## Summary of density, minimum direct gap and mean nearest-neighbour distance for crystals of space group R3m

The following table gives density, minimum direct gap and mean nearest-neighbour distance for 10 crystals of space group R3m. These are calculated values, obtained with VASP at the r2SCAN+rVV10 level.

```
crystal    density (g/cm³)  minimum direct gap (eV)  mean nearest-neighbour distance (Å)
ZnSiN2               4.840                      1.1                               1.7729
Mg2PBr               2.469                      0.8                               2.4821
LiYPCl               3.053                      2.6                               2.6686
As2Te2S              5.792                      0.7                               2.7311
GaBiTeSe2            6.814                      1.0                               2.7891
MgSnTeS              4.936                      1.1                               2.7982
GeBi2Se4             7.005                      0.4                               2.8180
ScBiTeSe2            6.319                      1.0                               2.8371
ScBiTe2S             6.263                      0.9                               2.8649
Bi2Te2S              7.392                      1.1                               2.9725
```

- The highest density belongs to Bi2Te2S (7.392 g/cm³) and the lowest to Mg2PBr (2.469 g/cm³).
- A larger mean nearest-neighbour distance tends to go with a higher density, although not in every case.
- ScBiTe2S and GaBiTeSe2 are an exception: the mean nearest-neighbour distance of ScBiTe2S is larger (2.8649 Å against 2.7891 Å), but its density of 6.263 g/cm³ is lower than that of GaBiTeSe2 (6.814 g/cm³).